# Values of band gaps for crystals that contain copper

Calculated band gaps are given here for 11 crystals that contain copper. The method is HSE06, and the program is VASP. Relaxation of the structures was done separately, with PBEsol. Mean atomic masses come from the chemical formula alone.

| crystal | mean atomic mass (u) | band gap (eV) |
|---|---|---|
| CaCu2GeTe4 (I-4) | 94 | 0.7 |
| GaInCu2O4 (P2/m) | 47 | 2.0 |
| ScCuSi2O6 (C2/c) | 26 | 4.4 |
| KCuTe (P4/nmm) | 77 | 1.8 |
| Cr2AlCuSe6 (R3) | 67 | 0.0 |
| Cu2O (R-3m) | 48 | 2.7 |
| CuBr (P6_3/mmc) | 72 | 2.1 |
| LiVCuO4 (Imma) | 26 | 3.0 |
| AlCuO2 (Pna2_1) | 31 | 2.1 |
| NaCu3O2 (R-3m) | 41 | 2.7 |
| BaCuSeF (P4/nmm) | 75 | 2.5 |

The table shows a tendency. As the band gap grows, the mean atomic mass mostly falls. Compare Cu2O with AlCuO2. The band gap of Cu2O is larger: 2.7 eV against 2.1 eV. The mean atomic mass of Cu2O is higher: 48 u against 31 u. The comparison of BaCuSeF with GaInCu2O4 gives one more exception. The band gap is 2.5 eV for BaCuSeF and 2.0 eV for GaInCu2O4, so BaCuSeF has the larger value. The mean atomic mass is 75 u for BaCuSeF and 47 u for GaInCu2O4, which makes it higher for BaCuSeF. A calculated crystal need not be one that can be made. Several of these exist only on paper.